Here we have 7 point defects in crystals that contain oxygen, and for each one the maximum gap near the Fermi level, substitution energy and maximum atomic spin moment were calculated with PBEsol, using VASP.

```
crystal    crystal structure                      defect  max. gap near the Fermi level (eV)  substitution energy (eV)  max. spin moment of an atom (μB)
Sc2Ge2O7                C2/m  Ga-doped, cell of 33 atoms                                 4.0                       2.1                               0.2
ZrO2                P4_2/nmc   H-doped, cell of 24 atoms                                 3.7                       5.5                               0.2
Si2GeO6                   C2  Sb-doped, cell of 36 atoms                                 2.4                       2.7                               0.2
SiO2                      P1  Sb-doped, cell of 48 atoms                                 3.5                       6.2                               0.2
Ba2ZrTiO6               P4mm   N-doped, cell of 40 atoms                                 1.8                       5.3                               0.5
TiO2                    Pbcn   N-doped, cell of 24 atoms                                 1.5                       5.0                               0.5
CaFeP2O7                 P-1  Ge-doped, cell of 44 atoms                                 0.6                       2.3                               3.7
```

If you sort by maximum atomic spin moment, the maximum gaps near the Fermi level tend to drop as you go, so a larger maximum atomic spin moment mostly goes with a smaller maximum gap near the Fermi level. Of all the crystals here, the maximum gap near the Fermi level is largest for Ga-doped Sc2Ge2O7 (4.0 eV) and smallest for Ge-doped CaFeP2O7 (0.6 eV). The defects here are neutral, and their energies are for atoms exchanged with the pure elements.